**Calculated distance to the site's neighbours, change in volume per atom and substitution energy of oxygen-doped crystals**

Calculated distance to the site's neighbours, change in volume per atom and substitution energy for 9 oxygen-doped crystals. Method: SevenNet-l3i5. Code: SevenNet.

```
crystal     crystal structure                     defect  mean distance to neighbours (Å)  change in volume (%)  substitution energy (eV)
CaF2                 fluorite  O-doped, cell of 24 atoms                             2.43                   1.2                     4.350
ZrHf2Ta3N6               P3m1  O-doped, cell of 48 atoms                             2.33                   0.2                    −0.684
ZrTiN2                   R-3m  O-doped, cell of 28 atoms                             2.30                   0.3                    −1.387
ZrN                 NiAs type  O-doped, cell of 36 atoms                             2.33                  −0.2                    −1.758
Ti4C3N                   R-3m  O-doped, cell of 32 atoms                             2.21                   0.0                    −2.088
Al2PN                    P3m1  O-doped, cell of 36 atoms                             2.15                   2.3                    −2.249
Sc3InN4                P4/mmm  O-doped, cell of 32 atoms                             2.33                   0.0                    −2.870
GaInP2                   R-3m  O-doped, cell of 28 atoms                             2.75                   4.1                    −3.093
YSc4N5                   R-3m  O-doped, cell of 30 atoms                             2.37                  −0.1                    −3.203
```

For substitution energy, O-doped CaF2 is at the top with 4.350 eV and O-doped YSc4N5 at the bottom with −3.203 eV. Sorting by substitution energy says little about distance to the site's neighbours here. Only neutral defects are considered. Atoms are exchanged with the pure elements.